For 11 crystals that contain titanium, the density and mean nearest-neighbour distance were calculated with PBEsol, using VASP 6.6.1, and the results are collected in the following table.

```
crystal        structure  density (g/cm³)  mean nearest-neighbour distance (Å)
Zr2HfTi3Al2Ni       Amm2             6.45                                2.665
BaTi2SnO7           Imma             5.68                                2.016
BaTiO3              P4mm             6.12                                2.089
TiW                 Pmmn            12.02                                2.621
TiTaCo9W            P3m1            11.64                                2.493
TiNb2MnP2         Pmn2_1             7.04                                2.427
TiCo6Si6          P6/mmm             6.39                                2.340
Ti2AlO4           spinel             4.39                                1.855
Hf2Ti5N7            C2/m             8.26                                2.125
TiBe12            I4/mmm             2.35                                2.152
ZrTiH4            P4/mmm             4.97                                1.940
```

Of the crystals listed, TiW has the highest density, 12.02 g/cm³, and TiBe12 the lowest, 2.35 g/cm³. On the whole, the crystals with the larger mean nearest-neighbour distance are also those with the higher density. Not every pair follows this pattern. For TiBe12 the mean nearest-neighbour distance is 2.152 Å and for BaTi2SnO7 it is 2.016 Å, so TiBe12 has the larger mean nearest-neighbour distance, yet the density of TiBe12, 2.35 g/cm³, is lower than the 5.68 g/cm³ of BaTi2SnO7. A further exception is found when Zr2HfTi3Al2Ni is compared with TiTaCo9W: Zr2HfTi3Al2Ni has the larger mean nearest-neighbour distance (2.665 Å against 2.493 Å), yet its density is lower than that of TiTaCo9W (6.45 g/cm³ against 11.64 g/cm³).